Density, mean nearest-neighbour distance and formation energy of crystals that contain indium

For this exercise I calculated the density, mean nearest-neighbour distance and formation energy of 12 crystals that contain indium with PBEsol, running Quantum ESPRESSO, and collected the results in the table below. Only the mean atomic mass is not a calculated result here. The formula determines it.

| crystal | density (g/cm³) | mean nearest-neighbour distance (Å) | mean atomic mass (u) | formation energy (eV/atom) |
|---|---|---|---|---|
| InBN2 (P3m1) | 6.174 | 1.7008 | 38 | 0.02 |
| Al5InN6 (Cm) | 4.114 | 1.9055 | 28 | -1.22 |
| Al4GaInN6 (P3m1) | 4.570 | 1.9148 | 31 | -1.05 |
| In3Cu5O4 (C2/m) | 6.278 | 1.9736 | 61 | -0.42 |
| NbInPb2O6 (Amm2) | 8.324 | 2.0338 | 72 | -1.82 |
| Ga3In2AsN4 (P1) | 6.428 | 2.0485 | 57 | -0.22 |
| Sc3AlIn3N7 (Cm) | 6.309 | 2.1898 | 43 | -0.96 |
| Sc5In2N7 (C2/m) | 5.678 | 2.2283 | 39 | -1.43 |
| In4As2PN (I-4) | 5.747 | 2.3447 | 82 | -0.10 |
| ZnIn2S4 (spinel) | 4.755 | 2.4301 | 60 | -0.67 |
| InSb (Cmcm) | 7.284 | 2.9899 | 118 | -0.02 |
| In2AgSn2 (Fmm2) | 8.052 | 2.9915 | 115 | 0.04 |

A higher mean atomic mass tends to come with a larger mean nearest-neighbour distance here, although the pattern is not strict. Compare In3Cu5O4 with Sc5In2N7: with mean atomic mass values of 61 u and 39 u, the mean atomic mass of In3Cu5O4 is higher. Its mean nearest-neighbour distance, however, is smaller, at 1.9736 Å against 2.2283 Å. No crystal in the table has a mean nearest-neighbour distance above that of In2AgSn2 (2.9915 Å) or below that of InBN2 (1.7008 Å).